Listed are 16 crystals that contain cobalt together with their net spin moments per atom. The values were calculated in the unnamed code with r2SCAN. The mean atomic mass is included for reference. It is derived from the composition, not calculated.

```
crystal         structure  net moment per atom (μB)  mean atomic mass (u)
Cs2LiCoF6            R-3m                       0.4                 44.57
Co3Ni2Pt         I4_1/amd                       1.3                 81.54
AlCo2               P-3m1                       1.0                 48.28
MnFe2Co2NiPdPt        R3m                       1.9                 80.59
Fe5Co4Pd           P4/mmm                       2.3                 62.14
Ta4Co7Ge6           Im-3m                       0.5                 92.48
V4Co7Ge6            Im-3m                       0.7                 61.89
In2Co6CN            Fm-3m                       0.7                 60.93
Al2Co3GeO8           Imm2                       0.2                 30.81
Fe4Co3Rh           P4/mmm                       2.4                 62.89
Ti2CoNiO6              R3                       0.5                 30.94
LiTiCo6C2          P4/mmm                       0.6                 43.24
LiCo2O4            spinel                       0.1                 26.97
MnCoAuGe            F-43m                       1.6                 95.87
Co5W                 Amm2                       1.2                 79.75
Cs3CoF6             Fm-3m                       0.4                 57.17
```

- The largest net spin moment per atom in the table belongs to Fe4Co3Rh (2.4 μB), the smallest to LiCo2O4 (0.1 μB).
- The mean atomic mass and the net spin moment per atom tend to increase together: where the mean atomic mass is higher, the net spin moment per atom is mostly larger too.
- An exception is Ta4Co7Ge6 compared with Fe5Co4Pd: its mean atomic mass is higher, 92.48 u against 62.14 u, yet its net spin moment per atom, 0.5 μB, is smaller than the 2.3 μB of Fe5Co4Pd.
- Another case of this kind concerns Co3Ni2Pt and Fe4Co3Rh. The mean atomic mass of Co3Ni2Pt is higher, at 81.54 u as opposed to 62.89 u, while its net spin moment per atom is smaller, with 1.3 μB for Co3Ni2Pt and 2.4 μB for Fe4Co3Rh.
- Fe5Co4Pd and In2Co6CN have nearly the same mean atomic mass, 62.14 u and 60.93 u, yet differ clearly in net spin moment per atom, with 2.3 μB against 0.7 μB.
- Averaged over the 3 crystals that contain iron, the net spin moment per atom is 2.2 μB. For the others it is 0.7 μB.